### Mean nearest-neighbour distance, lattice parameter c and density across a set of crystals of space group I-42m

The table summarizes vdW-DF3-opt2 results from Quantum ESPRESSO for the mean nearest-neighbour distance, lattice parameter c and density of 13 crystals of space group I-42m. The mean atomic mass is included for reference. It follows from the formula and is not an outcome of the calculations.

```
crystal,mean atomic mass (u),mean nearest-neighbour distance (Å),c (Å),density (g/cm³)
CdAu2SnS4,94.2,2.49,11.55,6.45
AlCo4Si3Ge4,53.1,2.35,11.10,6.32
Al3Co4SiGe4,52.9,2.40,11.02,6.10
CdAg2SiTe4,108.3,2.64,12.59,5.76
Cu2HgSnS4,71.8,2.36,10.97,5.56
In2CdSiAs4,83.7,2.49,11.66,5.23
Zn2AlAgSe4,72.7,2.44,11.25,5.14
Ga2CdSiAs4,72.5,2.44,11.27,5.05
CdCu2SnS4,60.8,2.35,10.91,4.75
Cu2ZnSnS4,54.9,2.32,10.86,4.58
Zn2GaAgS4,54.6,2.33,10.68,4.42
MgCu2SnS4,49.8,2.34,10.83,4.00
Mg2GaAgS4,44.3,2.37,10.77,3.33
```

- The lattice parameter c and the mean nearest-neighbour distance tend to rise together, with a larger lattice parameter c generally accompanied by a larger mean nearest-neighbour distance.
- AlCo4Si3Ge4 does not fit this tendency: its lattice parameter c is larger than that of Mg2GaAgS4 (11.10 Å against 10.77 Å), yet its mean nearest-neighbour distance is smaller (2.35 Å against 2.37 Å).
- Among these crystals, CdAg2SiTe4 has the largest lattice parameter c at 12.59 Å, while Zn2GaAgS4 has the smallest at 10.68 Å.
- Taken as a group, the 5 crystals that contain cadmium show a mean lattice parameter c of 11.60 Å. For the remaining crystals the mean is 10.94 Å.